# Computed outward shift of the neighbours and maximum shift of a host atom for a set of point defects in crystals that contain niobium

For 11 point defects in crystals that contain niobium, the outward shift of the neighbours and maximum shift of a host atom were calculated with PBE in the unnamed plane-wave code. The values are given below.

```
crystal     crystal structure                                      defect  mean outward shift of neighbours (Å)  max. shift of a host atom (Å)
TiNbAl2Ru4               R-3m         Ru-on-Nb antisite, cell of 32 atoms                                −0.027                            0.0
NbWMo2                   Cmm2  Mo vacancy (8-fold site), cell of 35 atoms                                −0.019                            0.0
NbP                    I4_1md                Nb vacancy, cell of 35 atoms                                −0.023                            0.1
Nb2AlC               P6_3/mmc                Al vacancy, cell of 31 atoms                                −0.013                            0.1
NbW                      Cmmm                Nb vacancy, cell of 31 atoms                                −0.072                            0.1
TiTaNb3Ru5                 Pm  Ru vacancy (site 3 of 5), cell of 29 atoms                                −0.037                            0.1
YNbBe2Si2               P-3m1                Be vacancy, cell of 23 atoms                                −0.132                            0.1
TiNbGe4                  Amm2                Nb vacancy, cell of 29 atoms                                −0.092                            0.2
Sc2TaNbO8                  P2  Sc vacancy (site 2 of 2), cell of 23 atoms                                 0.146                            0.3
TaNb2BiO10               Amm2   O vacancy (site 2 of 6), cell of 27 atoms                                 0.083                            0.7
TaNb3P4                    Pm  Nb vacancy (site 2 of 3), cell of 31 atoms                                −0.488                            1.4
```

Of all entries, the outward shift of the neighbours is largest for the Sc vacancy in Sc2TaNbO8, at 0.146 Å, and smallest for the Nb vacancy in TaNb3P4, at −0.488 Å. No tendency linking the outward shift of the neighbours to the maximum shift of a host atom can be made out from these values.